Calculated band gap, effective electron mass and formation energy, crystals that contain hafnium

This data set holds 9 crystals that contain hafnium with their band gap, effective electron mass and formation energy, all calculated with PBEsol using VASP 6.6.1.

```
crystal               band gap (eV)  electron mass (mₑ)  formation energy (eV/atom)
ZrHf2SnPb4O12 (Amm2)          2.235               0.319                       −2.35
Hf4SiGeN8 (C2/m)              0.856               0.351                       −1.21
Sr3Hf2PbO9 (P-3m1)            3.150               0.457                       −2.89
Hf4Ni4Si3Pb (P-43m)           0.564               0.557                       −0.70
ZrHf3O8 (C222)                4.211               0.608                       −3.62
ZrHf2O6 (C222)                4.593               0.627                       −3.25
HfSi2C3 (P6_3mc)              0.890               0.660                       −0.08
Ba3HfTiO7 (I4mm)              1.874               0.675                       −3.28
NaScHf2O6 (Pmm2)              2.980               0.794                       −3.18
```

Of all entries, ZrHf2O6 had the largest band gap, at 4.593 eV, and Hf4Ni4Si3Pb the smallest, at 0.564 eV. Where the band gap was larger, the formation energy was mostly lower. An example that did not follow was Sr3Hf2PbO9 against Ba3HfTiO7. The band gap was 3.150 eV for Sr3Hf2PbO9 and 1.874 eV for Ba3HfTiO7, yet the formation energy of Sr3Hf2PbO9 (−2.89 eV/atom) was higher than that of Ba3HfTiO7 (−3.28 eV/atom). The mean band gap was 3.174 eV for the 6 crystals that contain oxygen and 0.770 eV for the rest. PBEsol usually underestimates band gaps compared with measurement, and the values here were calculated with it.